## Band gaps for crystals of space group P2_1/c

The table lists band gaps for 8 crystals of space group P2_1/c, calculated with LDA in the unnamed code. The mean atomic mass follows directly from the composition and was not calculated.

```
crystal	band gap (eV)	mean atomic mass (u)
BHO2	6.46	10.95
VF4	0.13	25.39
LiNbO3	3.41	29.57
NbON	1.57	40.97
WO3	1.47	57.96
Se	0.88	78.97
TlAsS2	1.44	85.86
SnBr4	2.12	87.67
```

The band gap does not follow the mean atomic mass in any clear way here.